### Lattice parameter a, estimated Vickers hardness, elastic constant C12 and transverse speed of sound for a set of crystals of space group P3m1 that contain arsenic

The table lists the lattice parameter a, estimated Vickers hardness, elastic constant C12 and transverse speed of sound of 15 crystals of space group P3m1 that contain arsenic, calculated with SevenNet-0 in SevenNet.

```
crystal,a (Å),estimated Vickers hardness (GPa),C12 (GPa),transverse speed of sound (km/s)
Al2AsP,3.9659,5.39,56.5,3.447
Al4As3P,4.0031,5.26,54.1,3.248
Al2GaAs3,4.0563,4.77,44.4,2.780
B6Sb5As,3.6752,6.64,89.3,2.736
AlGaBAs3,3.8015,4.91,47.8,2.658
AlInAsP,4.1161,3.99,50.5,2.524
Al3SbAs2,4.1507,3.65,41.6,2.517
AlGaInAs3,4.1608,3.33,38.2,2.161
AlIn2As3,4.2629,3.17,37.1,2.084
GaIn2As2P,4.2233,3.25,35.3,2.076
GaIn2As3,4.2762,3.01,34.1,1.950
AlInSbAs,4.3997,2.59,36.9,1.910
AlIn2Sb2As,4.4936,2.07,33.4,1.663
Al2In4Sb5As,4.5206,1.95,33.2,1.606
In3SbAsN,4.1199,1.51,46.8,1.310
```

There is a tendency for the elastic constant C12 to be lower where the lattice parameter a is larger. Al4As3P and AlGaBAs3 go against this tendency. The lattice parameter a of Al4As3P is larger (4.0031 Å against 3.8015 Å), while its elastic constant C12 is higher: 54.1 GPa against 47.8 GPa.

Grouping the table shows a mean lattice parameter a of 4.2859 Å among the 9 crystals that contain indium and of 3.9421 Å among the remainder. Of the crystals in the table, Al2In4Sb5As has the largest lattice parameter a at 4.5206 Å, and B6Sb5As has the smallest, at 3.6752 Å.

Whether every one of these crystals can actually be made is not something these calculations reveal. Some are known only on paper.